The table below lists the minimum direct gap, density, formation energy and volume per atom of 11 crystals of three elements, all calculated with PBE+D3 in CP2K.

| crystal | structure | minimum direct gap (eV) | density (g/cm³) | formation energy (eV/atom) | volume per atom (Å³) |
|---|---|---|---|---|---|
| AlB5P6 | P-62m | 0.53 | 2.15 | 0.0628 | 17.150 |
| K3HI2 | P4/mmm | 3.56 | 2.40 | −1.1465 | 43.000 |
| NaInCl4 | C2/m | 3.04 | 2.98 | −1.5016 | 25.998 |
| AlIn2P3 | I-4m2 | 1.20 | 4.02 | −0.3787 | 24.064 |
| Ca5Te4O | I4/mmm | 1.23 | 4.17 | −1.7989 | 28.957 |
| GaInS2 | P-3m1 | 0.91 | 4.23 | −0.6631 | 24.386 |
| GaAlAs2 | P3m1 | 0.65 | 4.39 | −0.4087 | 23.328 |
| GaIn2P3 | P3m1 | 0.44 | 4.47 | −0.3219 | 24.313 |
| InSeBr | Pnma | 1.12 | 4.80 | −0.7393 | 31.532 |
| Sr2In2O5 | Ima2 | 0.95 | 5.53 | −2.1542 | 16.165 |
| GeSn3Se8 | P2/m | 0.22 | 5.64 | −0.2633 | 26.014 |

In this set, K3HI2 has the largest minimum direct gap, 3.56 eV, and GeSn3Se8 the smallest, 0.22 eV. Looking down the columns, crystals with a larger minimum direct gap usually show a lower formation energy. For K3HI2 and Sr2In2O5, the minimum direct gap is 3.56 eV and 0.95 eV, and the formation energy is −1.1465 eV/atom and −2.1542 eV/atom. Here the crystal with the larger minimum direct gap has the higher formation energy, against the tendency.